# A table of mean nearest-neighbour distance and density for crystals that contain indium

We report the mean nearest-neighbour distance and density of 15 crystals that contain indium, calculated at the SevenNet-l3i5+D3(BJ) level with SevenNet 0.13.0. Mean atomic masses are taken from the chemical formulas rather than from the calculations. Calculations of this kind do not show whether all of these crystals can be made, and some of them exist only on paper.

| crystal | structure | mean atomic mass (u) | mean nearest-neighbour distance (Å) | density (g/cm³) |
|---|---|---|---|---|
| GaInAg2Te4 | I-4 | 113.8 | 2.6960 | 5.946 |
| InSiTe3 | P-31m | 105.1 | 2.5735 | 5.681 |
| AlInAs2 | P-4m2 | 72.9 | 2.5172 | 4.726 |
| LiInSe2 | Pna2_1 | 69.9 | 2.5321 | 4.496 |
| AlIn2P3 | P3m1 | 58.3 | 2.4474 | 4.096 |
| AlGaIn2P4 | P1 | 56.3 | 2.4057 | 4.102 |
| In4GeO8 | C2/m | 50.8 | 2.0202 | 6.170 |
| Y3AlGa2In2N8 | C222 | 48.4 | 2.1652 | 6.521 |
| ScInN2 | Imma | 46.9 | 2.2750 | 6.485 |
| GaInO3 | R3c | 46.5 | 1.9892 | 6.843 |
| AlInCu2O4 | P-3m1 | 41.6 | 1.9008 | 5.827 |
| AlInO3 | R3m | 38.0 | 1.9464 | 5.692 |
| InAgSi2O6 | I-42m | 37.5 | 1.9147 | 6.778 |
| In2Si2O7 | C2/m | 36.2 | 1.7263 | 4.918 |
| ScAl2InN4 | Pm | 33.7 | 1.9409 | 4.513 |

Crystals with a larger mean nearest-neighbour distance tend to have a higher mean atomic mass as well. An exception appears for ScInN2 and In4GeO8, where ScInN2 has the larger mean nearest-neighbour distance (2.2750 Å against 2.0202 Å) but a lower mean atomic mass (46.9 u against 50.8 u). In this set, the mean nearest-neighbour distance spans 1.7263 Å (In2Si2O7) to 2.6960 Å (GaInAg2Te4).